# Outward shift of the neighbours and maximum shift of a host atom of tantalum vacancies in crystals that contain carbon

We calculated outward shift of the neighbours and maximum shift of a host atom for 11 tantalum vacancies in crystals that contain carbon. All values come from PET-OMat-S calculations carried out in UPET 0.3.1.

```
crystal     crystal structure                                                                  defect  mean outward shift of neighbours (Å)  max. shift of a host atom (Å)
TaC                 rock salt                                            Ta vacancy, cell of 31 atoms                                  0.00                            0.1
TaNb3C3                   R3m  Ta vacancy, +1.5% biaxial strain in the (0001) plane, cell of 27 atoms                                  0.02                            0.1
Ta3NbC4                  Cmmm                              Ta vacancy (site 1 of 2), cell of 31 atoms                                  0.03                            0.1
TaNbVC3                  C2/m                                            Ta vacancy, cell of 23 atoms                                  0.03                            0.1
TiTaNb2C4                P2/m                                            Ta vacancy, cell of 31 atoms                                  0.04                            0.1
Ti2Ta3NbC6                 Pm                              Ta vacancy (site 1 of 3), cell of 23 atoms                                  0.04                            0.1
TaSi3C4                  P3m1                                            Ta vacancy, cell of 31 atoms                                  0.06                            0.2
Hf2Ta3C5                 C2/m                              Ta vacancy (site 2 of 2), cell of 29 atoms                                  0.07                            0.1
ZrTaC2                 P4/mmm                                            Ta vacancy, cell of 31 atoms                                  0.11                            0.1
Ta2CN                    P3m1                      Ta vacancy (next to 3 C and 1 N), cell of 35 atoms                                  0.13                            0.3
Ta3NbSi4C8              I-4m2                              Ta vacancy (site 2 of 2), cell of 31 atoms                                  0.19                            0.2
```

As a rule, though not without exceptions, the outward shift of the neighbours is larger for crystals whose maximum shift of a host atom is larger. A departure from this pattern is seen for the Ta vacancy in TaSi3C4 and the Ta vacancy in ZrTaC2. Their maximum shifts of a host atom are 0.2 Å and 0.1 Å, so the Ta vacancy in TaSi3C4 has the larger maximum shift of a host atom, but the outward shifts of the neighbours are 0.06 Å and 0.11 Å, so the outward shift of the neighbours of the Ta vacancy in TaSi3C4 is smaller. Of all the entries, the Ta vacancy in Ta3NbSi4C8 reaches the largest outward shift of the neighbours and the Ta vacancy in TaC the smallest, with 0.19 Å and 0.00 Å respectively.